# Calculated formation energy, density and mean nearest-neighbour distance of crystals that contain magnesium

Listed below are 16 crystals that contain magnesium together with their formation energy, density and mean nearest-neighbour distance. These values were obtained from MACE-MPA-0 calculations in MACE 0.3.16. Unlike the other columns, the mean atomic mass derives from the chemical formula alone.

```json
[
  {"crystal": "NaMg14Nb", "structure": "P-6m2", "formation energy (eV/atom)": 0.10, "density (g/cm³)": 2.090, "mean nearest-neighbour distance (Å)": 3.09, "mean atomic mass (u)": 28.51},
  {"crystal": "MgZn2Ag", "structure": "Heusler", "formation energy (eV/atom)": -0.07, "density (g/cm³)": 6.579, "mean nearest-neighbour distance (Å)": 2.78, "mean atomic mass (u)": 65.73},
  {"crystal": "MgGeAs2", "structure": "I-42d", "formation energy (eV/atom)": -0.27, "density (g/cm³)": 3.996, "mean nearest-neighbour distance (Å)": 2.52, "mean atomic mass (u)": 61.69},
  {"crystal": "Mg3Pd3P4", "structure": "P-43m", "formation energy (eV/atom)": -0.39, "density (g/cm³)": 4.419, "mean nearest-neighbour distance (Å)": 2.48, "mean atomic mass (u)": 51.61},
  {"crystal": "MgHgTe2", "structure": "P6_3mc", "formation energy (eV/atom)": -0.54, "density (g/cm³)": 5.560, "mean nearest-neighbour distance (Å)": 2.84, "mean atomic mass (u)": 120.02},
  {"crystal": "MgZnTe2", "structure": "Cm", "formation energy (eV/atom)": -0.69, "density (g/cm³)": 4.433, "mean nearest-neighbour distance (Å)": 2.73, "mean atomic mass (u)": 86.22},
  {"crystal": "Mg5HgTe6", "structure": "P3m1", "formation energy (eV/atom)": -0.78, "density (g/cm³)": 4.297, "mean nearest-neighbour distance (Å)": 2.82, "mean atomic mass (u)": 90.64},
  {"crystal": "Mg3Cd3Se4S2", "structure": "Cm", "formation energy (eV/atom)": -0.97, "density (g/cm³)": 3.990, "mean nearest-neighbour distance (Å)": 2.55, "mean atomic mass (u)": 65.85},
  {"crystal": "Mg3Zn5S8", "structure": "Pm", "formation energy (eV/atom)": -1.04, "density (g/cm³)": 3.194, "mean nearest-neighbour distance (Å)": 2.38, "mean atomic mass (u)": 41.02},
  {"crystal": "Na4Mg2SeS3", "structure": "Fmm2", "formation energy (eV/atom)": -1.12, "density (g/cm³)": 1.979, "mean nearest-neighbour distance (Å)": 2.67, "mean atomic mass (u)": 31.57},
  {"crystal": "MgZn8CuO10", "structure": "C222", "formation energy (eV/atom)": -1.57, "density (g/cm³)": 5.163, "mean nearest-neighbour distance (Å)": 2.00, "mean atomic mass (u)": 38.54},
  {"crystal": "MgZnO2", "structure": "Pmc2_1", "formation energy (eV/atom)": -2.18, "density (g/cm³)": 4.127, "mean nearest-neighbour distance (Å)": 1.99, "mean atomic mass (u)": 30.42},
  {"crystal": "Mg6ZnO7", "structure": "R-3m", "formation energy (eV/atom)": -2.63, "density (g/cm³)": 3.944, "mean nearest-neighbour distance (Å)": 2.13, "mean atomic mass (u)": 23.09},
  {"crystal": "BaMg2O3", "structure": "Immm", "formation energy (eV/atom)": -2.72, "density (g/cm³)": 4.742, "mean nearest-neighbour distance (Å)": 2.18, "mean atomic mass (u)": 38.99},
  {"crystal": "MgHfAl2O6", "structure": "R32", "formation energy (eV/atom)": -3.11, "density (g/cm³)": 6.080, "mean nearest-neighbour distance (Å)": 1.92, "mean atomic mass (u)": 35.28},
  {"crystal": "Mg3Hf2O7", "structure": "Cmc2_1", "formation energy (eV/atom)": -3.19, "density (g/cm³)": 6.449, "mean nearest-neighbour distance (Å)": 2.05, "mean atomic mass (u)": 45.16}
]
```

In general, crystals with a larger mean nearest-neighbour distance also have a higher formation energy, although the relation is not strict. This does not hold for Mg5HgTe6 and MgGeAs2. The mean nearest-neighbour distance is 2.82 Å for Mg5HgTe6 and 2.52 Å for MgGeAs2, whereas the formation energy is -0.78 eV/atom for Mg5HgTe6 and -0.27 eV/atom for MgGeAs2, so that the formation energy of Mg5HgTe6 is lower.